**Table of surface energy, mean nearest-neighbour distance and work function for films with (11-20) faces that contain phosphorus**

Each row gives one of 6 films with (11-20) faces that contain phosphorus. The columns hold the surface energy, mean nearest-neighbour distance and work function, as calculated with r2SCAN in VASP 6.6.1.

\begin{tabular}{lrrrrr}
\hline
crystal & crystal structure & film & surface energy (J/m²) & mean nearest-neighbour distance (Å) & work function (eV) \\
\hline
NbP(11-20) & WC type & 8.2 Å & 2.46 & 2.4869 & 3.999 \\
MoP(11-20) & WC type & 8.0 Å & 2.60 & 2.4101 & 4.538 \\
In2AsP(11-20) & R-3m & 7.8 Å & 0.60 & 2.6316 & 4.913 \\
AlGeP(11-20) & P3m1 & 5.9 Å & 1.12 & 2.3486 & 5.175 \\
GaBP2(11-20) & R3m & 5.3 Å & 0.93 & 2.0343 & 5.366 \\
AlP(11-20) & NiAs type & 5.4 Å & 1.13 & 2.3793 & 5.684 \\
\hline
\end{tabular}

The mean nearest-neighbour distance is largest for In2AsP(11-20), with 2.6316 Å. It is smallest for GaBP2(11-20), with 2.0343 Å. In this table, the work function tends to be smaller where the mean nearest-neighbour distance is larger. In2AsP(11-20) has a larger mean nearest-neighbour distance than NbP(11-20), at 2.6316 Å against 2.4869 Å. Yet its work function is larger, at 4.913 eV against 3.999 eV.